Below are electron affinity, ionisation energy and minimum direct gap for 11 films with (110) faces. All values come from HSE06@PBE calculations run in GPAW. The geometries come from a prior relaxation with PBE.

```
crystal          crystal structure                     film  electron affinity (eV)  ionisation energy (eV)  minimum direct gap (eV)
Cs2SnI4Br2(110)               Imm2                    6.9 Å                     4.8                    6.46                    1.685
SrCa2F6(110)                  Immm                    6.5 Å                     1.2                    9.62                    8.412
InAs(110)                        –  11 Å, As at the surface                     4.1                    5.17                    1.039
GaAgSe2(110)                 I-42d                    6.4 Å                     4.0                    6.45                    2.466
AlAs(110)              zinc blende                    4.1 Å                     3.4                    6.07                    2.843
SnS2(110)                    Fd-3m                    5.3 Å                     4.6                    6.66                    2.106
ZnBeO2(110)                  I-42d                    6.1 Å                     3.3                    7.67                    4.646
LiZnN(110)            half-Heusler                    5.2 Å                     3.5                    5.04                    1.536
LiBO2(110)                   I-42d                    8.9 Å                     0.8                    7.91                    7.359
NaGe2N3(110)                Cmc2_1                   10.1 Å                     2.4                    5.57                    3.355
ZnO(110)               zinc blende                   11.5 Å                     4.9                    7.48                    2.610
```

The largest minimum direct gap belongs to SrCa2F6(110) with 8.412 eV, the smallest minimum direct gap to InAs(110) with 1.039 eV. Crystals with larger electron affinities mostly have smaller minimum direct gaps. ZnO(110) and LiZnN(110) go against this. ZnO(110) has the larger electron affinity (4.9 eV against 3.5 eV), yet its minimum direct gap, 2.610 eV, is larger than that of LiZnN(110), 1.536 eV.